Point defects in crystals that contain oxygen: gap between filled and empty levels and distance to the site's neighbours

Below are 16 point defects in crystals that contain oxygen. For each, the table gives gap between filled and empty levels and distance to the site's neighbours as calculated with r2SCAN in the unnamed plane-wave code.

| crystal | crystal structure | defect | gap between filled and empty levels (eV) | mean distance to neighbours (Å) |
|---|---|---|---|---|
| BaTiO3 | Amm2 | Gd-doped, cell of 40 atoms | 0.00 | 2.236 |
| ZrO2 | P2_1/c | Ce-doped, cell of 24 atoms | 2.33 | 2.275 |
| Na2BiSbO4 | C2 | Cl-doped, cell of 32 atoms | 0.00 | 2.703 |
| Y2O3 | Ia-3 | Pd-doped, cell of 40 atoms | 1.19 | 2.197 |
| Ca3GeO | Pm-3m | As-doped, cell of 40 atoms | 0.00 | 3.352 |
| MgZn2O3 | P3m1 | Li-doped, cell of 48 atoms | 0.00 | 1.987 |
| La2ScInO6 | P2_1/c | Zr-doped, cell of 40 atoms | 0.00 | 2.115 |
| Cu2O | Pn-3m | Na-doped, cell of 24 atoms | 0.87 | 2.120 |
| WO3 | P4/ncc | 25% Er | 0.00 | 2.114 |
| TiO2 | I4_1/amd | Pt-doped, cell of 30 atoms | 2.03 | 1.990 |
| CdSbO3 | R3 | Ga-doped, cell of 40 atoms | 0.00 | 2.099 |
| SiO2 | C2/c | Yb-doped, cell of 24 atoms | 0.24 | 2.065 |
| LaAlO3 | R-3c | Lu-doped, cell of 40 atoms | 4.65 | 2.642 |
| Li2TaNbO6 | R3 | Zr-doped, cell of 40 atoms | 0.00 | 2.088 |
| SrCaO4 | C2 | Ba-doped, cell of 54 atoms | 3.63 | 2.709 |
| SrTiO3 | I4/mcm | Ru-doped, cell of 40 atoms | 0.84 | 2.733 |

For distance to the site's neighbours, the top value is 3.352 Å, for As-doped Ca3GeO. The bottom value is 1.987 Å, for Li-doped MgZn2O3. Sorting by distance to the site's neighbours does not put the gap between filled and empty levels in any clear order. Compare Ba-doped SrCaO4 with Ru-doped SrTiO3. Distance to the site's neighbours: 2.709 Å and 2.733 Å, nearly the same. Gap between filled and empty levels: 3.63 eV and 0.84 eV, clearly different.